# Crystals that contain aluminium: calculated minimum direct gaps

Using HSE06 in the unnamed code, we calculated the minimum direct gaps of 10 crystals that contain aluminium, which the table below summarizes. The calculations start from structures previously relaxed with r2SCAN. Unlike the other columns, the mean atomic mass is derived from the formula rather than calculated.

```json
[
  {"crystal": "YSc2AlO6 (P-6m2)", "mean atomic mass (u)": 30.2, "minimum direct gap (eV)": 5.071},
  {"crystal": "ScAl2InO6 (Cm)", "mean atomic mass (u)": 31.0, "minimum direct gap (eV)": 5.032},
  {"crystal": "GaAlN2 (P3m1)", "mean atomic mass (u)": 31.2, "minimum direct gap (eV)": 4.216},
  {"crystal": "AlCuS2 (P6_3/mmc)", "mean atomic mass (u)": 38.7, "minimum direct gap (eV)": 2.748},
  {"crystal": "AlGa7N8 (Cm)", "mean atomic mass (u)": 39.2, "minimum direct gap (eV)": 3.482},
  {"crystal": "AlAgO2 (R-3m)", "mean atomic mass (u)": 41.7, "minimum direct gap (eV)": 4.169},
  {"crystal": "LaAlO3 (R-3c)", "mean atomic mass (u)": 42.8, "minimum direct gap (eV)": 5.377},
  {"crystal": "Al5SbAs3P (R3m)", "mean atomic mass (u)": 51.2, "minimum direct gap (eV)": 1.523},
  {"crystal": "AlCuSe2 (P6_3/mmc)", "mean atomic mass (u)": 62.1, "minimum direct gap (eV)": 2.149},
  {"crystal": "AlGa2In2Sb5 (R3m)", "mean atomic mass (u)": 100.5, "minimum direct gap (eV)": 0.259}
]
```

The mean atomic mass mostly decreases as the minimum direct gap increases. LaAlO3 departs from this trend. Its minimum direct gap is larger than that of GaAlN2 (5.377 eV against 4.216 eV), yet its mean atomic mass is higher (42.8 u against 31.2 u). AlAgO2 and AlCuS2 likewise do not follow the tendency. The minimum direct gap is larger for AlAgO2 (4.169 eV) than for AlCuS2 (2.748 eV), whereas the mean atomic mass is higher for AlAgO2 (41.7 u) than for AlCuS2 (38.7 u). The largest minimum direct gap in the set belongs to LaAlO3, at 5.377 eV, while AlGa2In2Sb5 has the smallest minimum direct gap, at 0.259 eV. For the 4 crystals that contain oxygen, the mean minimum direct gap is 4.912 eV. The remaining crystals average 2.396 eV.